### Calculated maximum zone-centre phonon frequency without LO shift and formation energy for crystals that contain niobium

For 17 crystals that contain niobium, the maximum zone-centre phonon frequency without LO shift and formation energy were calculated with MACE-MPA-0, using MACE. The results are collected in the table that follows.

```
crystal,structure,"max. phonon at Γ, no LO shift (cm⁻¹)",formation energy (eV/atom)
NbCrN2,R-3m,480.77,-0.67
NbAlW,P-6m2,241.81,0.11
Nb4CN3,Cmmm,564.56,-0.85
TaNb,P4/nmm,204.56,0.00
ZrNbCrN3,Imm2,472.22,-1.01
NbW,Cmme,212.64,-0.04
TaNbAl2O8,I-4,766.43,-2.95
NbCo,CsCl type,128.35,0.00
Ti2NbSi4Ge2,C222,358.07,-0.49
Ba3SrTaNbS9,P3m1,424.29,-1.50
Lu2TaNbO8,C2,788.81,-3.38
HfNbO4,Cmmm,637.03,-3.10
HfNbO4,P2_1/c,626.02,-3.10
YNbO4,C2/m,818.92,-3.20
K2NbCuO4,P-6m2,795.33,-1.66
TaNb5P6,P-6,333.29,-0.42
Nb3Cr2N5,C2/m,474.23,-0.72
```

The spread in formation energy is bounded by Lu2TaNbO8, at -3.38 eV/atom, and NbAlW, at 0.11 eV/atom. A higher formation energy usually goes along with a lower maximum zone-centre phonon frequency without LO shift, although the pattern is not strict. The tendency does not hold everywhere. For NbCrN2, the formation energy is -0.67 eV/atom, above the -1.50 eV/atom of Ba3SrTaNbS9, but the maximum zone-centre phonon frequency without LO shift of NbCrN2, 480.77 cm⁻¹, is higher than that of Ba3SrTaNbS9, 424.29 cm⁻¹. Also at odds with the trend are K2NbCuO4 and HfNbO4 (Cmmm). The formation energy of K2NbCuO4, -1.66 eV/atom, is higher than that of HfNbO4 (Cmmm), -3.10 eV/atom, whereas the maximum zone-centre phonon frequency without LO shift of K2NbCuO4, 795.33 cm⁻¹, is higher than the 637.03 cm⁻¹ found for HfNbO4 (Cmmm).